The table below gives the distance to the site's neighbours, change in volume per atom and maximum gap near the Fermi level of 7 tin-doped crystals that contain selenium. All values were calculated with r2SCAN+D3(BJ) in VASP.

| crystal | crystal structure | defect | mean distance to neighbours (Å) | change in volume (%) | max. gap near the Fermi level (eV) |
|---|---|---|---|---|---|
| ScAlSe3 | P3m1 | Sn-doped, cell of 35 atoms | 2.70 | 2.190 | 1.1 |
| Bi2Sb2Te5Se | Cm | Sn-doped, cell of 30 atoms | 3.10 | −1.194 | 0.4 |
| Sb2Te2Se | R3m | Sn-doped, cell of 35 atoms | 3.01 | −0.498 | 0.4 |
| Ga3InSe3S | P3m1 | Sn-doped, cell of 32 atoms | 2.66 | 2.200 | 0.3 |
| Bi4Se3 | R-3m | Sn-doped, cell of 28 atoms | 2.99 | −0.537 | 0.2 |
| WMoTe2SeS | Cm | Sn-doped, cell of 24 atoms | 2.79 | 2.532 | 0.3 |
| Bi4As2Se3 | P-3m1 | Sn-doped, cell of 36 atoms | 3.04 | −0.053 | 0.5 |

Of the crystals in the table, Sn-doped Bi2Sb2Te5Se has the largest distance to the site's neighbours (3.10 Å) and Sn-doped Ga3InSe3S the smallest (2.66 Å). As a rule, the change in volume per atom is smaller where the distance to the site's neighbours is larger, though the rule is not strict. Compare Sn-doped Bi4As2Se3 with Sn-doped Bi4Se3. The distance to the site's neighbours of Sn-doped Bi4As2Se3 is larger (3.04 Å against 2.99 Å), while its change in volume per atom is larger (−0.053 % against −0.537 %), contrary to the tendency. The 3 crystals that contain bismuth have a mean distance to the site's neighbours of 3.04 Å. For the others, the mean is 2.79 Å.